## Calculated maximum shift of a host atom and outward shift of the neighbours for point defects in crystals that contain bismuth

For 15 point defects in crystals that contain bismuth, the maximum shift of a host atom and outward shift of the neighbours were calculated with PBE+D3(BJ) in GPAW 26.7.0 and are given in the table.

```
crystal      crystal structure                                                                                defect  max. shift of a host atom (Å)  mean outward shift of neighbours (Å)
BiSCl                     Pnma                                                          Bi vacancy, cell of 23 atoms                           2.24                                  -0.5
BiSe                     P-3m1                                            Se vacancy (site 1 of 3), cell of 35 atoms                           0.25                                  -0.3
Bi4Te3S3                    Cm                                           Te vacancy (next to 6 Bi), cell of 29 atoms                           0.42                                  -0.2
Bi4Se3                    R-3m  Se vacancy (3-fold site), +0.8% biaxial strain in the (0001) plane, cell of 27 atoms                           0.18                                  -0.2
Bi3Te2Se                  P3m1                                     Se-on-Te antisite (site 4 of 4), cell of 36 atoms                           0.09                                  -0.1
Bi4Sb2Te5Se               P3m1                                     Sb-on-Bi antisite (site 3 of 4), cell of 36 atoms                           0.07                                   0.0
Bi2Te3                    R-3m                  Bi vacancy, +1% biaxial strain in the (0001) plane, cell of 34 atoms                           0.14                                   0.0
Bi6TeSe5                  P3m1                                     Se-on-Bi antisite (site 1 of 6), cell of 36 atoms                           0.06                                   0.0
Bi5SbTe6                  P3m1                                            Bi vacancy (site 2 of 5), cell of 35 atoms                           0.24                                   0.0
MnBi2Te4                  R-3m                                                          Mn vacancy, cell of 27 atoms                           0.26                                   0.0
BiTeCl                  P6_3mc                                                   Te-on-Bi antisite, cell of 24 atoms                           0.23                                   0.1
BiSbS3                      Cm                                            Sb vacancy (5-fold site), cell of 29 atoms                           0.74                                   0.1
BiSI                      Pnma                                                    Bi-on-S antisite, cell of 24 atoms                           0.30                                   0.1
CuBiSCl2                  Cmcm                                                    Bi-on-S antisite, cell of 30 atoms                           0.80                                   0.3
BiF5                      I4/m                                             F vacancy (1-fold site), cell of 23 atoms                           0.44                                   0.4
```

A maximum shift of a host atom of 2.24 Å is calculated for the Bi vacancy in BiSCl, the largest value in the table. The smallest, 0.06 Å, belongs to the Se-on-Bi antisite in Bi6TeSe5. Sorting by the maximum shift of a host atom does not bring the outward shift of the neighbours into any recognisable order. Crystals that contain chlorine, 3 in number, have a mean maximum shift of a host atom of 1.09 Å. For the others the mean is 0.27 Å.